The following electron affinity and minimum direct gap values were obtained from GPAW calculations with LDA. The set comprised 13 sheets that contain chlorine. The geometries used were taken from prior relaxations with PBE+D3(BJ).

```
crystal            form  electron affinity (eV)  minimum direct gap (eV)
YCl3           2 layers                   3.854                     4.54
ZnCd2Cl6   single layer                   4.178                     3.94
MgCdCl4    single layer                   4.141                     4.11
CdCl2          5 layers                   4.872                     3.26
CdHgCl4    single layer                   5.132                     2.69
LiGaCl4        3 layers                   4.930                     3.04
InAgCl4        2 layers                   5.087                     1.72
BiClO      single layer                   4.904                     3.27
ZrTiN2Cl2      2 layers                   5.943                     1.53
AlAgCl4        2 layers                   3.806                     2.97
AlGaCl6    single layer                   4.345                     3.78
MgCl2          4 layers                   2.861                     5.37
TiCdCl6    single layer                   6.047                     1.96
```

In most cases, the crystals with the larger minimum direct gap showed the smaller electron affinity. AlGaCl6 and AlAgCl4 went against this trend. AlGaCl6 had the larger minimum direct gap of the two (3.78 eV against 2.97 eV), yet its electron affinity was larger: 4.345 eV against 3.806 eV. The minimum direct gap was largest for MgCl2 (5.37 eV) and smallest for ZrTiN2Cl2 (1.53 eV).